## Films that contain iridium compared by work function and surface energy

Collected here are 8 films that contain iridium together with their work function and surface energy, as calculated in GPAW with PBEsol.

| crystal | crystal structure | film | work function (eV) | surface energy (J/m²) |
|---|---|---|---|---|
| IrMoO5(110) | Amm2 | 4.1 Å | 6.35 | 0.8 |
| ZrTaIr2Si2(100) | Pmn2_1 | 3.9 Å | 4.18 | 2.6 |
| IrBi2(010) | P2_1/c | 3.4 Å | 4.38 | 0.9 |
| IrSn4(001) | Ccce | 6.3 Å | 4.22 | 1.1 |
| NiPd2IrGe2(001) | P-4m2 | 12.7 Å | 4.77 | 1.4 |
| IrCS4(010) | P2_1/c | 5.7 Å | 4.72 | 0.6 |
| Ir6Ru(100) | C2/m | 4.2 Å | 5.15 | 3.6 |
| PtIrGe2(100) | Pmn2_1 | 5.5 Å | 4.78 | 1.7 |

Of the crystals in the table, Ir6Ru(100) has the highest surface energy, at 3.6 J/m², while IrCS4(010) has the lowest, at 0.6 J/m². Knowing the surface energy of one of these crystals tells us little about its work function.